For 15 crystals of space group P-3m1 that contain oxygen, the formation energy and band gap given below were obtained from PBE calculations carried out in CP2K. The mean atomic mass listed in the table is obtained from the formula and does not depend on the calculations.

| crystal | formation energy (eV/atom) | mean atomic mass (u) | band gap (eV) |
|---|---|---|---|
| ScMnAu2O4 | -1.65 | 69.73 | 0.000 |
| Sr3Zr2NbO9 | -3.09 | 45.48 | 0.000 |
| LaYTi2O6 | -3.09 | 41.95 | 0.000 |
| Mg3SeO2 | -1.76 | 30.65 | 0.000 |
| LaTiAl2O6 | -2.80 | 33.67 | 0.000 |
| Ba2SrSn3O9 | -2.04 | 57.49 | 0.308 |
| Hf2GeO6 | -2.63 | 58.40 | 1.925 |
| Ga2O3 | -1.64 | 37.49 | 2.185 |
| Ta2Pb4O9 | -1.88 | 88.98 | 2.367 |
| ZrSn2Pb3O9 | -1.59 | 72.95 | 2.422 |
| MgNb2Pb3O9 | -2.07 | 65.05 | 2.577 |
| Sr3MgNb2O9 | -2.90 | 41.13 | 2.764 |
| K3ScV2O8 | -2.57 | 28.01 | 3.007 |
| ZrHf2O6 | -3.48 | 60.47 | 3.623 |
| Ba3Zr2SnO9 | -2.90 | 57.14 | 3.818 |

Neither a rising nor a falling trend of the formation energy with the band gap can be identified in these data.

It is usual for PBE to give band gaps smaller than those measured.